Here I collect 13 crystals of space group Cmm2 and give their formation energy, volume per atom and effective hole mass, each calculated with PBE using VASP 6.6.1.

```json
[
  {"crystal": "ZrHf2TiO8", "formation energy (eV/atom)": -3.37, "volume per atom (Å³)": 12.3, "hole mass (mₑ)": 2.149},
  {"crystal": "ZrHf2SiO8", "formation energy (eV/atom)": -3.18, "volume per atom (Å³)": 11.5, "hole mass (mₑ)": 2.265},
  {"crystal": "Zr2TiSiO8", "formation energy (eV/atom)": -3.03, "volume per atom (Å³)": 11.1, "hole mass (mₑ)": 2.467},
  {"crystal": "ZrHfSi2O8", "formation energy (eV/atom)": -2.89, "volume per atom (Å³)": 10.4, "hole mass (mₑ)": 2.290},
  {"crystal": "ZrHfSn2O8", "formation energy (eV/atom)": -2.53, "volume per atom (Å³)": 12.8, "hole mass (mₑ)": 1.804},
  {"crystal": "ZrHfGe2O8", "formation energy (eV/atom)": -2.47, "volume per atom (Å³)": 11.3, "hole mass (mₑ)": 1.982},
  {"crystal": "Si2GeSnO8", "formation energy (eV/atom)": -2.04, "volume per atom (Å³)": 9.5, "hole mass (mₑ)": 1.448},
  {"crystal": "SiGeSn2O8", "formation energy (eV/atom)": -1.80, "volume per atom (Å³)": 10.7, "hole mass (mₑ)": 1.571},
  {"crystal": "MgZn2CdSe2S2", "formation energy (eV/atom)": -0.85, "volume per atom (Å³)": 24.0, "hole mass (mₑ)": 0.361},
  {"crystal": "Mg2ZnCdTe2Se2", "formation energy (eV/atom)": -0.79, "volume per atom (Å³)": 30.0, "hole mass (mₑ)": 0.315},
  {"crystal": "Zn2BeCdTe2Se2", "formation energy (eV/atom)": -0.51, "volume per atom (Å³)": 26.2, "hole mass (mₑ)": 0.258},
  {"crystal": "Zn2CdSnTe2Se2", "formation energy (eV/atom)": -0.40, "volume per atom (Å³)": 31.1, "hole mass (mₑ)": 0.635},
  {"crystal": "Zn2Hg3Pb3Se8", "formation energy (eV/atom)": -0.36, "volume per atom (Å³)": 32.2, "hole mass (mₑ)": 0.656}
]
```

The effective hole mass ranges from 0.258 mₑ for Zn2BeCdTe2Se2 to 2.467 mₑ for Zr2TiSiO8. On the whole, the effective hole mass is smaller where the formation energy is higher, though not in every case. Compare Zn2Hg3Pb3Se8 with Mg2ZnCdTe2Se2. Although Zn2Hg3Pb3Se8 has the higher formation energy, -0.36 eV/atom against -0.79 eV/atom, its effective hole mass of 0.656 mₑ is larger than that of Mg2ZnCdTe2Se2, 0.315 mₑ. For ZrHfSi2O8 2.290 mₑ, ZrHfGe2O8 1.982 mₑ, ZrHfSn2O8 1.804 mₑ, where one element is replaced by the next heavier member of its group, the effective hole mass goes down every time. The 5 crystals that contain selenium have a mean effective hole mass of 0.445 mₑ, the others one of 1.997 mₑ. Volumes calculated with PBE are usually a little larger than measured ones, which makes the densities slightly too low.